### Volume per atom and density for a set of crystals that contain carbon

This table gives the volume per atom and density of 9 crystals that contain carbon. The figures were calculated, using GFN1-xTB within tblite 0.8.0. The mean atomic mass in the table is not a calculated result. It follows directly from the chemical formula.

```
crystal    structure  volume per atom (Å³)  density (g/cm³)  mean atomic mass (u)
TaSi4Ge4C       Imm2                 19.82            4.992                    60
Ge3C           P-3m1                 18.54            5.148                    57
Si9SnC2           Cm                 17.63            3.105                    33
Ge7SnC4           Cm                 16.54            5.648                    56
Si6SnC3           Cm                 14.30            3.754                    32
Si5C3           C2/c                 13.67            2.679                    22
Si4GeSnC4       P3m1                 13.40            4.359                    35
Si6SnC7        I-4m2                 11.55            3.813                    27
Ti2CN          P-3m1                  9.64            5.243                    30
```

As a general trend, a crystal with a larger volume per atom tends to have a higher mean atomic mass too. The trend does not hold for Si6SnC3 and Si4GeSnC4. Although the volume per atom of Si6SnC3 is larger (14.30 Å³ against 13.40 Å³), its mean atomic mass of 32 u is lower than the 35 u of Si4GeSnC4. The volume per atom ranges from 9.64 Å³ for Ti2CN up to 19.82 Å³ for TaSi4Ge4C.